# Substitution energy, distance to the site's neighbours, gap between filled and empty levels and maximum atomic spin moment: results for carbon-doped crystals

Calculations with PBEsol in VASP 6.6.1 gave substitution energy, distance to the site's neighbours, gap between filled and empty levels and maximum atomic spin moment for 10 carbon-doped crystals, as tabulated below.

| crystal | crystal structure | defect | substitution energy (eV) | mean distance to neighbours (Å) | gap between filled and empty levels (eV) | max. spin moment of an atom (μB) |
|---|---|---|---|---|---|---|
| Hf3Ge3N8 | R3 | C-doped, cell of 28 atoms | 2.27 | 2.015 | 0.655 | 0.387 |
| Si3Sn3N8 | P-6 | C-doped, cell of 28 atoms | 3.68 | 1.834 | 0.570 | 0.364 |
| MgSnN2 | R3m | C-doped, cell of 28 atoms | 3.91 | 2.141 | 0.000 | 0.355 |
| Si5GeN8 | Cc | C-doped, cell of 28 atoms | 3.90 | 1.818 | 0.512 | 0.353 |
| ScIn3N4 | P-43m | C-doped, cell of 32 atoms | 3.69 | 2.188 | 0.396 | 0.330 |
| Zn4Si3GeN8 | P1 | C-doped, cell of 32 atoms | 3.90 | 1.827 | 0.407 | 0.276 |
| BN | – | C-doped, sheet, cell of 32 atoms | 4.61 | 1.510 | 0.562 | 0.276 |
| GaAl3N4 | Pm | C-doped, cell of 32 atoms | 4.59 | 1.958 | 0.000 | 0.275 |
| GaAlN2 | Pmn2_1 | C-doped, cell of 32 atoms | 4.27 | 1.954 | 0.103 | 0.269 |
| AlN | P6_3/mmc | C-doped, cell of 48 atoms | 4.66 | 1.996 | 0.000 | 0.227 |

Averaged over the 3 crystals that contain aluminium, gap between filled and empty levels is 0.034 eV. Over the other crystals it is 0.443 eV. Gap between filled and empty levels and substitution energy tend to move in opposite directions: where gap between filled and empty levels is larger, substitution energy is usually lower. The tendency does not hold for C-doped BN and C-doped MgSnN2. With gap between filled and empty levels values of 0.562 eV and 0.000 eV, the substitution energy of C-doped BN is higher: 4.61 eV against 3.91 eV. Defect energies are given for neutral defects, with atoms exchanged with the pure elements.